# Table of maximum gap near the Fermi level, distance to the site's neighbours and change in volume per atom: point defects in crystals that contain zinc

Here we compare 14 point defects in crystals that contain zinc by their maximum gap near the Fermi level, distance to the site's neighbours and change in volume per atom. The values are not measured but calculated, with PBEsol in GPAW.

| crystal | crystal structure | defect | max. gap near the Fermi level (eV) | mean distance to neighbours (Å) | change in volume (%) |
|---|---|---|---|---|---|
| KZnF3 | cubic perovskite | 25% Ga | 2.6 | 2.05 | 3.126 |
| ZnS | zinc blende | 3.7% Br | 2.0 | 2.61 | 1.975 |
| Zn4SeS3 | Pm | 16.7% Cl | 1.6 | 2.54 | 3.571 |
| ZnTe | I-4m2 | 25% Li, +1.5% biaxial strain in the (001) plane | 1.5 | 2.68 | -0.134 |
| ZnSnO3 | R-3 | Cd-doped, cell of 40 atoms | 1.4 | 2.28 | 1.677 |
| MgZn3O4 | P3m1 | F-doped, cell of 32 atoms | 1.0 | 2.15 | 1.821 |
| MgZn4O5 | Cm | F-doped, cell of 30 atoms | 1.0 | 2.17 | 1.966 |
| ZnCdGe2P4 | I-4 | In-doped, cell of 32 atoms | 0.9 | 2.54 | 1.091 |
| Zn2TeSe | P-4m2 | 12.5% Sb | 0.7 | 2.55 | -0.188 |
| SrZn2P2 | P-3m1 | Al-doped, cell of 30 atoms | 0.6 | 2.41 | 0.402 |
| ZnSe2 | Pa-3 | As-doped, cell of 24 atoms | 0.5 | 2.49 | -0.307 |
| ZnO | I4/mmm | F-doped, −0.8% biaxial strain in the (001) plane, cell of 32 atoms | 0.5 | 2.24 | 1.694 |
| ZnCd5Se6 | R3 | In-doped, cell of 24 atoms | 0.4 | 2.72 | 1.284 |
| Cu2ZnSnS4 | I-4 | Cr-doped, cell of 32 atoms | 0.3 | 2.23 | -2.404 |

The largest distance to the site's neighbours in the table belongs to In-doped ZnCd5Se6, at 2.72 Å, and the smallest to KZnF3 with 25% Ga, at 2.05 Å. There is no obvious connection here between distance to the site's neighbours and change in volume per atom. Among the crystals listed, 4 contain oxygen. Their distance to the site's neighbours averages 2.21 Å, compared with 2.48 Å for the others. F-doped ZnO and Cr-doped Cu2ZnSnS4 have nearly the same distance to the site's neighbours (2.24 Å and 2.23 Å), but clearly different change in volume per atom (1.694 % and -2.404 %).